For 8 crystals of space group P3m1 that contain antimony we calculated the mean nearest-neighbour distance and density with PET-MAD-S 1.6, using UPET 0.3.1. The results are collected in the table below.

| crystal | mean nearest-neighbour distance (Å) | density (g/cm³) |
|---|---|---|
| Ga3SbP2 | 2.40 | 4.744 |
| In4Sb2AsP | 2.68 | 5.439 |
| Ga3SbN2 | 2.17 | 6.207 |
| Al2GaB3Sb6 | 2.40 | 5.244 |
| Ga2InSb2As | 2.63 | 5.491 |
| GaIn3Sb4 | 2.76 | 5.586 |
| Al4Sb2AsP | 2.51 | 3.725 |
| Ga4Sb2AsP | 2.49 | 5.188 |

Within this set, the mean nearest-neighbour distance does not vary with the density in any systematic way. The mean nearest-neighbour distance does not follow a single direction in the series Al4Sb2AsP 2.51 Å, Ga4Sb2AsP 2.49 Å, In4Sb2AsP 2.68 Å, although all other elements are kept the same.